**Computed distance to the site's neighbours and maximum gap near the Fermi level of phosphorus-doped crystals that contain nitrogen**

Using VASP with PBE, we calculated the distance to the site's neighbours and maximum gap near the Fermi level of 14 phosphorus-doped crystals that contain nitrogen. Here are the numbers.

```
crystal      crystal structure                     defect  mean distance to neighbours (Å)  max. gap near the Fermi level (eV)
BN                    wurtzite  P-doped, cell of 36 atoms                           1.7927                                 4.2
Na2LiC3N3O3                 Cm  P-doped, cell of 36 atoms                           1.6045                                 3.7
AlN                   wurtzite  P-doped, cell of 36 atoms                           2.2115                                 3.0
Al2GaN3                     Cm  P-doped, cell of 36 atoms                           2.2227                                 2.3
GaAlN2                     R3m  P-doped, cell of 28 atoms                           2.2228                                 2.1
AlGa2N3                     Cm  P-doped, cell of 36 atoms                           2.2228                                 1.9
GaN                   wurtzite  P-doped, cell of 36 atoms                           2.2283                                 1.3
Ga5InN6                     R3  P-doped, cell of 24 atoms                           2.3060                                 1.0
Al2Ga3InN6                  Cm  P-doped, cell of 24 atoms                           2.2840                                 0.9
AlGa4InN6                 P3m1  P-doped, cell of 48 atoms                           2.2086                                 0.8
InAlN2                      Cm  P-doped, cell of 36 atoms                           2.3566                                 0.6
GaInN2                    P3m1  P-doped, cell of 36 atoms                           2.3518                                 0.4
Ga2InN3                   P3m1  P-doped, cell of 36 atoms                           2.2840                                 0.3
Ta3Al3N8                  R-3m  P-doped, cell of 28 atoms                           2.3150                                 0.3
```

- There is a tendency for a larger distance to the site's neighbours to come with a smaller maximum gap near the Fermi level, with some exceptions.
- One exception is P-doped GaAlN2 compared with P-doped AlGa4InN6: P-doped GaAlN2 has the larger distance to the site's neighbours of the two (2.2228 Å against 2.2086 Å), yet its maximum gap near the Fermi level is larger (2.1 eV against 0.8 eV).
- P-doped InAlN2 is another exception: its distance to the site's neighbours is larger than that of P-doped Ga2InN3 (2.3566 Å against 2.2840 Å), yet its maximum gap near the Fermi level is larger (0.6 eV against 0.3 eV).
- A good pair to compare is P-doped AlN and P-doped GaN. Their distances to the site's neighbours are close, at 2.2115 Å and 2.2283 Å, while their maximum gaps near the Fermi level are well apart, at 3.0 eV and 1.3 eV.